Formation energy and degree of spin polarisation near the Fermi level of crystals that contain vanadium

Here we turn to 9 crystals that contain vanadium. Their formation energy and degree of spin polarisation near the Fermi level, as calculated with PBEsol in the unnamed plane-wave code, are listed in the table that follows.

| crystal | formation energy (eV/atom) | degree of spin polarisation (%) |
|---|---|---|
| V2Mn2SiGe (P4mm) | -0.273 | 45.35 |
| V2MnFe (P4/mmm) | -0.252 | 45.78 |
| Sr2VMnO6 (P4/mmm) | -2.634 | 26.17 |
| VIn2CS (P-6m2) | 0.210 | 34.63 |
| SrVSb2 (I4/mmm) | -0.439 | 17.61 |
| HfVN2F2 (Pm) | -1.993 | 99.92 |
| Hf2Ti2VN5 (Imm2) | -1.708 | 6.23 |
| LaVBN (P4/nmm) | -0.817 | 31.05 |
| BaVS3 (P6_3/mmc) | -1.463 | 81.70 |

The formation energy ranges from -2.634 eV/atom for Sr2VMnO6 up to 0.210 eV/atom for VIn2CS. In this table, the degree of spin polarisation near the Fermi level and the formation energy show no clear relation to each other.